Volume per atom and density across elemental crystals

Calculated values of volume per atom and density for 8 elemental crystals follow. All runs used PBE+D3(BJ) in VASP 6.6.1.

| crystal | structure | volume per atom (Å³) | density (g/cm³) |
|---|---|---|---|
| Ga | hcp | 18.1 | 6.4 |
| Li | Pm-3m | 18.0 | 0.6 |
| Ti | fcc | 16.4 | 4.8 |
| C | diamond | 5.6 | 3.5 |
| B | Cm | 7.7 | 2.3 |
| Ca | bcc | 40.0 | 1.7 |
| Si | bcc | 13.9 | 3.4 |
| Pt | bcc | 15.3 | 21.2 |

Knowing the density of a crystal in this table says little about its volume per atom. The density follows from the mean atomic mass over the volume per atom, times 1.6605 to convert from u/Å³ to g/cm³.